This table gives calculated values of the Fermi velocity and density of states near the Fermi level for 14 elemental crystals. All values come from PBE calculations run in Elk 10.4.9. Note the two steps: the structures were relaxed with PBEsol, and the properties were calculated afterwards with a different method.

| crystal | structure | mean Fermi velocity (×10⁵ m/s) | DOS within 0.2 eV of the Fermi level (states/eV per atom) |
|---|---|---|---|
| Mn | bcc | 2.9 | 2.0 |
| Sc | hcp | 2.4 | 1.9 |
| Mn | fcc | 4.1 | 1.4 |
| Ta | hcp | 5.1 | 1.2 |
| Ru | fcc | 6.9 | 1.1 |
| Fe | bcc | 4.2 | 0.9 |
| Sb | fcc | 13.9 | 0.7 |
| Sb | hcp | 11.2 | 0.7 |
| Sn | I4/mmm | 15.6 | 0.5 |
| Mg | fcc | 11.5 | 0.5 |
| In | fcc | 14.6 | 0.5 |
| Ga | Cmcm | 13.0 | 0.4 |
| Cu | bcc | 10.8 | 0.3 |
| Hg | I4/mmm | 11.6 | 0.2 |

The Fermi velocity ranges from 2.4 ×10⁵ m/s for Sc to 15.6 ×10⁵ m/s for Sn. If you compare the Fermi velocity and the density of states near the Fermi level column, you will see that a higher Fermi velocity mostly goes with a lower density of states near the Fermi level. Not every pair fits. Take Sb (fcc) (Fermi velocity 13.9 ×10⁵ m/s, density of states near the Fermi level 0.7 states/eV per atom) and Cu (Fermi velocity 10.8 ×10⁵ m/s, density of states near the Fermi level 0.3 states/eV per atom): Sb (fcc) has the higher Fermi velocity, yet its density of states near the Fermi level is higher.